BEEF-vdW calculations in VASP 6.6.1 give the formation energy, volume per atom, minimum direct gap and density of the 8 crystals that contain arsenic listed here.

```
crystal     structure  formation energy (eV/atom)  volume per atom (Å³)  minimum direct gap (eV)  density (g/cm³)
CaBiAsO6         P312                       −1.57                  13.8                      1.7              5.6
NaBeAs       P6_3/mmc                       −0.38                  19.2                      1.5              3.1
MgBeSi2As4        I-4                       −0.20                  21.8                      1.3              3.7
BaBiAsO6         P312                       −1.59                  16.2                      1.6              5.9
SrBiAsO6         P312                       −1.59                  15.0                      1.6              5.8
SrMg2As2        P-3m1                       −0.96                  25.7                      1.6              3.7
MgBeGe2As4        I-4                       −0.18                  23.2                      0.6              4.3
Al5Sb2As3        Imm2                       −0.33                  26.3                      1.0              3.8
```

Crystals with a larger minimum direct gap mostly have a lower formation energy. Exceptions exist. For CaBiAsO6, the minimum direct gap is 1.7 eV and the formation energy −1.57 eV/atom, for BaBiAsO6 they are 1.6 eV and −1.59 eV/atom, so the minimum direct gap of CaBiAsO6 is larger while its formation energy is higher. Such calculations leave open whether all of these crystals can be made. Several exist only on paper.